Below are the volume per atom and electron–phonon coupling constant of 13 crystals of two elements. All values were calculated with PBEsol, using the unnamed code.

| crystal | structure | volume per atom (Å³) | electron–phonon coupling λ |
|---|---|---|---|
| Ta3Mo2 | R-3m | 16.586 | 0.3 |
| TiGa3 | I4/mmm | 15.213 | 0.2 |
| PtIr | WC type | 14.615 | 0.7 |
| Ta2Mo3 | R-3m | 16.159 | 0.2 |
| Ag3Au | I4/mmm | 16.709 | 0.1 |
| NbS | NiAs type | 15.131 | 1.1 |
| VIr3 | P6_3/mmc | 13.614 | 0.2 |
| LiPt2 | cubic Laves | 16.530 | 0.4 |
| TiIn | Pmma | 18.624 | 0.4 |
| Cu2Pt | Cmcm | 12.710 | 0.1 |
| CuAu3 | Pmm2 | 15.822 | 0.2 |
| BaSi2 | R-3m | 26.475 | 0.6 |
| Nb2W3 | I4/mmm | 16.299 | 0.2 |

Between the electron–phonon coupling constant and the volume per atom there is no clear relation in this data. The largest volume per atom belongs to BaSi2 (26.475 Å³), the smallest volume per atom to Cu2Pt (12.710 Å³).